## Calculated mean nearest-neighbour distance and density of states near the Fermi level of crystals that contain ruthenium

This table gives calculated mean nearest-neighbour distance and density of states near the Fermi level for 10 crystals that contain ruthenium. The method is r2SCAN, and the program is the unnamed code. Mean atomic masses are given by the formula of each crystal and are not results of the calculations.

| crystal | structure | mean atomic mass (u) | mean nearest-neighbour distance (Å) | DOS within 0.2 eV of the Fermi level (states/eV per atom) |
|---|---|---|---|---|
| Ir3Ru3W2 | P-6m2 | 155.9 | 2.6963 | 0.44 |
| Ru3Ge | P6_3/mmc | 94.0 | 2.6338 | 1.43 |
| TaCo3Ru3Mo | Pm | 94.6 | 2.5637 | 0.77 |
| TiNb3Ru5Mo | Pm | 92.8 | 2.6128 | 0.60 |
| NbRu3 | P6_3/mmc | 99.0 | 2.7007 | 1.29 |
| TiAgRhRu | F-43m | 89.9 | 2.6862 | 1.25 |
| RuSi2 | fluorite | 52.4 | 2.4400 | 0.68 |
| Ta2AgRu | I4/mmm | 142.7 | 2.8333 | 0.68 |
| ZrRuAs | P-62m | 89.1 | 2.6112 | 0.61 |
| ScRuGe | P-62m | 72.9 | 2.5964 | 0.27 |

- Of all entries, Ru3Ge shows the highest density of states near the Fermi level and ScRuGe the lowest density of states near the Fermi level.
- Knowing the mean nearest-neighbour distance of a crystal here says little about its density of states near the Fermi level.
- Nearly the same mean nearest-neighbour distance does not mean the same density of states near the Fermi level, as Ir3Ru3W2 (2.6963 Å, 0.44 states/eV per atom) and NbRu3 (2.7007 Å, 1.29 states/eV per atom) show.